## Crystals that contain sulfur: band gaps

The band gaps of 8 crystals that contain sulfur were calculated with WC in Elk and are gathered in the table that follows. Atomic positions and cells were taken from a prior relaxation with r2SCAN. No calculation lies behind the mean atomic mass, which is determined by the composition given in the formula.

| crystal | structure | band gap (eV) | mean atomic mass (u) |
|---|---|---|---|
| CdZnS2 | P-4m2 | 1.27 | 60.48 |
| Ga2TeS | P4/mmm | 0.00 | 74.78 |
| PtS | P4_2/mmc | 0.38 | 113.57 |
| GeSnTeS | P4/mmm | 0.00 | 87.75 |
| Nb2SeS | Pmm2 | 0.00 | 74.21 |
| CdS | wurtzite | 1.01 | 72.23 |
| SiS2 | I-42d | 3.07 | 30.74 |
| Hg5SeS4 | I-4m2 | 0.00 | 121.02 |

Crystals with a higher mean atomic mass tend to have a smaller band gap, though the trend is not strict. Not every pair follows it, however. For PtS the mean atomic mass is 113.57 u and for Nb2SeS it is 74.21 u, so PtS has the higher mean atomic mass, but its band gap of 0.38 eV is larger than the 0.00 eV found for Nb2SeS.